Refractive index and c-axis thermal expansion coefficient at 300 K of crystals that contain lithium

We report here the refractive index and c-axis thermal expansion coefficient at 300 K of 9 crystals that contain lithium, each calculated with PBEsol in Quantum ESPRESSO.

| crystal | long-wavelength refractive index | c-axis thermal expansion coefficient at 300 K (×10⁻⁶/K) |
|---|---|---|
| LiO (P6_3/mmc) | 1.8 | 21.52 |
| LiNbO2 (P6_3/mmc) | 2.9 | 17.59 |
| LiRhO2 (R-3m) | 2.7 | 26.21 |
| LiGaO2 (R-3m) | 1.9 | 20.14 |
| LiIO3 (P6_3) | 2.0 | 43.84 |
| LiNO3 (R-3c) | 1.6 | 68.53 |
| LiNbO3 (R-3) | 2.1 | 32.36 |
| LiHF2 (R-3m) | 1.4 | 10.05 |
| CsLiSe (P4/nmm) | 2.1 | 26.96 |

Among the crystals listed, the largest c-axis thermal expansion coefficient at 300 K is found for LiNO3, at 68.53 ×10⁻⁶/K, while LiHF2 has the smallest, at 10.05 ×10⁻⁶/K. The c-axis thermal expansion coefficient at 300 K and the refractive index do not appear to be related in any systematic way here.